## Comparing point defects in crystals that contain niobium by distance to the site's neighbours and change in volume per atom

In this example, SevenNet and SevenNet-l3i5+D3(BJ) were used to calculate the distance to the site's neighbours and change in volume per atom for 8 point defects in crystals that contain niobium, and the results are collected in the table below.

| crystal | crystal structure | defect | mean distance to neighbours (Å) | change in volume (%) |
|---|---|---|---|---|
| ScNbO4 | P2/c | 12.5% V | 1.9321 | -1.1 |
| TaNbO5 | Amm2 | Ru-doped, +2.4% biaxial strain in the (001) plane, cell of 28 atoms | 1.9736 | -0.6 |
| Ba2ScNbO6 | Fm-3m | Ti-doped, cell of 40 atoms | 2.0075 | -0.9 |
| Mg3Nb6O11 | P-3m1 | Ti-doped, cell of 40 atoms | 2.0623 | -0.9 |
| K2TaNbO6 | P4/mmm | Zr-doped, cell of 40 atoms | 2.0982 | 1.9 |
| KNbH3 | R-3m | Ti-doped, −1% biaxial strain in the (111) plane, cell of 35 atoms | 2.1533 | 0.4 |
| NaNbO3 | R3c | F-doped, cell of 30 atoms | 2.2665 | -0.5 |
| NbCoSn | I-4m2 | Ni-doped, −1.5% biaxial strain in the (001) plane, cell of 24 atoms | 2.5637 | -0.1 |

The largest distance to the site's neighbours belongs to Ni-doped NbCoSn, at 2.5637 Å. At the other end sits ScNbO4 with 12.5% V, whose distance to the site's neighbours of 1.9321 Å is the smallest in the table. One trend stands out: when the distance to the site's neighbours is larger, the change in volume per atom is in most cases larger too. Not every pair follows it. Compare F-doped NaNbO3 and Zr-doped K2TaNbO6: the distance to the site's neighbours of F-doped NaNbO3 is 2.2665 Å, that of Zr-doped K2TaNbO6 is 2.0982 Å, but for the change in volume per atom we find -0.5 % for F-doped NaNbO3 and 1.9 % for Zr-doped K2TaNbO6, so the change in volume per atom of F-doped NaNbO3 is smaller.